Computed Young's modulus, Debye temperature, bulk modulus and Poisson's ratio across crystals of space group Cmmm

Calculations with PET-OMat-S in UPET 0.3.1 give the Young's modulus, Debye temperature, bulk modulus and Poisson's ratio of 18 crystals of space group Cmmm, collected in the table below.

```
crystal      Young's modulus (GPa)  elastic Debye temperature (K)  bulk modulus (GPa)  Poisson's ratio
YSc8AlN10                    346.6                         832.70              190.28           0.1964
MnNi2Pt3Ru2                  238.8                         353.28              162.28           0.2547
FeCoPd2                      189.8                         380.47              130.63           0.2579
Mn3Co2NiGe6                  207.2                         451.60              145.71           0.2630
Hf2TiVN4                     337.8                         549.71              245.96           0.2711
CoNiPt2                      239.7                         341.00              181.53           0.2785
Cr5Co                        256.5                         530.74              193.62           0.2792
TaV4FeO12                    262.6                         649.75              216.82           0.2981
Al4CuAg                       94.3                         368.65               77.96           0.2985
Ti3MoN4                      335.2                         703.38              287.14           0.3054
NbW5                         308.5                         344.26              271.88           0.3109
ZrHfNb2N4                    289.7                         509.33              263.54           0.3168
CoCu3                        158.1                         380.25              153.71           0.3286
CoNiCu2                      166.3                         391.76              169.01           0.3360
TaMo                         174.1                         282.84              220.02           0.3681
CoNi4PdSi12                  113.5                         404.58              149.86           0.3738
Cd2Co2N                       68.2                         237.95               96.65           0.3824
ZrTa                          41.0                         140.29              120.90           0.4435
```

As a rule, Young's modulus and bulk modulus rise together in this table. Not every pair fits. With a Young's modulus of 346.6 GPa, YSc8AlN10 is ahead of ZrHfNb2N4 at 289.7 GPa, but its bulk modulus of 190.28 GPa is lower than the 263.54 GPa of ZrHfNb2N4.